We used UPET with PET-MAD-S 1.6 to calculate the Debye temperature, Poisson's ratio and elastic constant C13 of 11 crystals of three elements, and the table summarizes what came out.

```
crystal    structure  elastic Debye temperature (K)  Poisson's ratio  C13 (GPa)
Al5In3P8        P3m1                         403.01            0.276      36.57
Ta3NbC2         P3m1                         394.78            0.306     156.23
Si5Ge6Sn3        R3m                         318.41            0.267      33.88
AlIn5P6        P-4m2                         309.74            0.290      52.97
Zr2TiAl       P4/mmm                         295.75            0.351      87.08
GaCuSe2        P-4m2                         270.64            0.308      52.96
BaCd2P2        P-3m1                         268.16            0.256      31.86
Al2GaSb3       I-4m2                         258.78            0.274      38.54
MgSn2Sb2        R-3m                         215.28            0.266      27.88
BaAgBi      P6_3/mmc                         185.11            0.229      18.05
ZnCd2Te3       I-4m2                         176.62            0.323      34.11
```

There is a general tendency for the Poisson's ratio to be higher where the elastic constant C13 is higher. A counterexample is AlIn5P6, whose elastic constant C13 (52.97 GPa) is higher than that of ZnCd2Te3 (34.11 GPa) but whose Poisson's ratio (0.290) is lower than the value for ZnCd2Te3 (0.323). At one end of the range sits Ta3NbC2, whose elastic constant C13 is 156.23 GPa, and at the other end sits BaAgBi, with 18.05 GPa. A similar elastic constant C13, 33.88 GPa for Si5Ge6Sn3 and 34.11 GPa for ZnCd2Te3, does not mean a similar Poisson's ratio here: the values are 0.267 and 0.323.